## Films with (11-20) faces compared by mean nearest-neighbour distance and surface energy

The table lists the mean nearest-neighbour distance and surface energy of 8 films with (11-20) faces, calculated with PET-MAD-S 1.6 in UPET 0.3.1.

| crystal | crystal structure | film | mean nearest-neighbour distance (Å) | surface energy (J/m²) |
|---|---|---|---|---|
| ZnHgS2(11-20) | P3m1 | 7.9 Å | 2.34 | 0.259 |
| MgZn3S4(11-20) | P3m1 | 9.6 Å | 2.30 | 0.513 |
| AlIn3P4(11-20) | P3m1 | 6.1 Å | 2.45 | 0.736 |
| BeGeAs2(11-20) | P3m1 | 7.6 Å | 2.28 | 0.740 |
| PtTe(11-20) | R-3m | 4.0 Å | 2.51 | 0.904 |
| ThAg2(11-20) | P6/mmm | 7.2 Å | 2.94 | 1.310 |
| CaCuP(11-20) | P6_3/mmc | 6.0 Å | 2.45 | 1.315 |
| TaC(11-20) | P6_3/mmc | 3.7 Å | 2.06 | 2.482 |

The surface energy ranges from 0.259 J/m² for ZnHgS2(11-20) to 2.482 J/m² for TaC(11-20). Knowing the surface energy of a crystal in this table says little about its mean nearest-neighbour distance.